Calculated formation energy, band gap and density for a set of crystals that contain oxygen

I calculated the formation energy, band gap and density of 13 crystals that contain oxygen with PBEsol in GPAW. The results are in the table.

| crystal | formation energy (eV/atom) | band gap (eV) | density (g/cm³) |
|---|---|---|---|
| Ag2H2SeO (Pm) | -0.210 | 0.00 | 5.91 |
| SnO2 (P6_422) | -1.286 | 2.02 | 3.71 |
| LaAgSeO (P3m1) | -1.651 | 0.00 | 6.20 |
| NbSnPb2O6 (I4/m) | -1.726 | 0.00 | 8.87 |
| MgZn3O4 (P-4m2) | -1.751 | 1.16 | 5.00 |
| ZrTi2Ge3O9 (P4/mmm) | -2.050 | 0.92 | 5.00 |
| HfNb2Pb3O9 (Cmmm) | -2.209 | 0.00 | 9.32 |
| ZnSiO3 (R-3) | -2.216 | 3.85 | 5.19 |
| Zr2HfSn3O9 (Cmmm) | -2.413 | 1.65 | 6.81 |
| Si3GeO8 (P1) | -2.445 | 4.76 | 2.23 |
| LuV2BiO8 (I-4) | -2.462 | 2.24 | 7.15 |
| CaMg2P2O8 (R3m) | -2.588 | 4.39 | 3.41 |
| HfTi3O8 (P3m1) | -3.022 | 3.49 | 2.43 |

There is a tendency for the density to be lower in crystals whose band gap is larger. An exception is LuV2BiO8: its band gap is larger than that of ZrTi2Ge3O9 (2.24 eV against 0.92 eV), yet its density is higher (7.15 g/cm³ against 5.00 g/cm³). Of the crystals in the table, HfNb2Pb3O9 has the highest density, 9.32 g/cm³, and Si3GeO8 the lowest density, 2.23 g/cm³.